## Calculated minimum direct gaps of crystals of space group R-3c

For 9 crystals of space group R-3c, we collect here the minimum direct gaps as calculated with LDA (VWN) using FLEUR. The crystal structures had been relaxed beforehand with PBE. Only the mean atomic mass is not computed here. It is fixed by the formula of each crystal.

| crystal | minimum direct gap (eV) | mean atomic mass (u) |
|---|---|---|
| LaRhO3 | 0.70 | 58.0 |
| Y2O3 | 4.46 | 45.2 |
| TeO3 | 1.13 | 43.9 |
| InF3 | 3.74 | 43.0 |
| LaAlO3 | 4.00 | 42.8 |
| YAlO3 | 5.01 | 32.8 |
| GaF3 | 4.41 | 31.7 |
| ScF3 | 5.99 | 25.5 |
| AlF3 | 7.28 | 21.0 |

The minimum direct gap and the mean atomic mass tend to run counter to each other, with a larger minimum direct gap generally accompanied by a lower mean atomic mass. Not every crystal follows this pattern. Compare Y2O3 and InF3, whose minimum direct gap values are 4.46 eV and 3.74 eV, respectively. Although the minimum direct gap of Y2O3 is larger, its mean atomic mass (45.2 u) is higher than that of InF3 (43.0 u). The largest minimum direct gap in the table belongs to AlF3 (7.28 eV), and the smallest to LaRhO3 (0.70 eV). Down the group, the minimum direct gap decreases step by step: AlF3 7.28 eV, GaF3 4.41 eV, InF3 3.74 eV.